## Table of mean nearest-neighbour distance and formation energy for crystals that contain niobium

For 7 crystals that contain niobium I calculated the mean nearest-neighbour distance and formation energy with SevenNet-0, using SevenNet, and collected the results below.

```
crystal             mean nearest-neighbour distance (Å)  formation energy (eV/atom)
LaNbSn2O6 (P4/mmm)                               2.2535                     −1.8161
NbSnO4 (Cmmm)                                    2.0680                     −2.0437
NbO2F (Amm2)                                     1.9421                     −2.6643
NbSbS4 (Cmmm)                                    2.4919                     −0.4617
Li2NbSe2 (P-4m2)                                 2.6009                     −0.6072
BaSrDyNbO6 (F-43m)                               2.2368                     −3.0639
MgNb2S6 (P4_2/mnm)                               2.4276                     −0.8347
```

As a rule, though with exceptions, the mean nearest-neighbour distance is larger where the formation energy is higher. NbSnO4 and BaSrDyNbO6 go against this. NbSnO4 has the higher formation energy of the two (−2.0437 eV/atom against −3.0639 eV/atom), yet its mean nearest-neighbour distance is smaller: 2.0680 Å against 2.2368 Å. 4 of the crystals contain oxygen. Their formation energy averages −2.3970 eV/atom, while the others come to −0.6345 eV/atom. Of all the crystals here, BaSrDyNbO6 has the lowest formation energy, −3.0639 eV/atom, and NbSbS4 the highest, −0.4617 eV/atom.